Quantum ESPRESSO 7.5 was used with PBE for all entries. The table holds ionisation energy, band gap and electron affinity. It covers 8 single layers. A separate method was used for the structures. They were relaxed with PBEsol first.

```
crystal  ionisation energy (eV)  band gap (eV)  electron affinity (eV)
MgO                       5.213            3.6                    1.66
CdI2                      6.259            2.5                    3.74
SnI2                      5.768            2.0                    3.74
GeSnS4                    6.473            1.0                    5.47
GeI2                      5.731            2.1                    3.64
RbI                       5.619            4.0                    1.60
PbI2                      6.283            2.5                    3.74
NiRuCl6                   6.258            0.4                    5.83
```

Compare the electron affinity with the ionisation energy. Crystals with a larger electron affinity mostly have a higher ionisation energy too. This is a tendency, not a rule. An exception is NiRuCl6 compared with PbI2. Its electron affinity is larger: 5.83 eV versus 3.74 eV. Its ionisation energy is lower: 6.258 eV versus 6.283 eV.